Table of maximum atomic spin moment and gap between filled and empty levels for copper interstitials in crystals that contain oxygen

Using GPAW 26.7.0 with PBE, we computed the maximum atomic spin moment and gap between filled and empty levels of 6 copper interstitials in crystals that contain oxygen. The results are listed in the table.

| crystal | crystal structure | defect | max. spin moment of an atom (μB) | gap between filled and empty levels (eV) |
|---|---|---|---|---|
| KIO4 | I4_1/a | Cu interstitial, cell of 25 atoms | 0.454 | 0.42 |
| ZrHf3O8 | I-42m | Cu interstitial, cell of 25 atoms | 0.162 | 0.35 |
| LaCuO2 | R-3m | Cu interstitial, −1.5% biaxial strain in the (0001) plane, cell of 29 atoms | 0.122 | 0.08 |
| Zr2HfTiO8 | I-4 | Cu interstitial, cell of 25 atoms | 0.383 | 0.02 |
| SiO2 | I-42d | Cu interstitial, +1% biaxial strain in the (001) plane, cell of 25 atoms | 0.237 | 0.00 |
| Lu2TaNbO8 | P2 | Cu interstitial, cell of 25 atoms | 0.592 | 0.00 |

No clear relation between gap between filled and empty levels and maximum atomic spin moment could be seen in this table.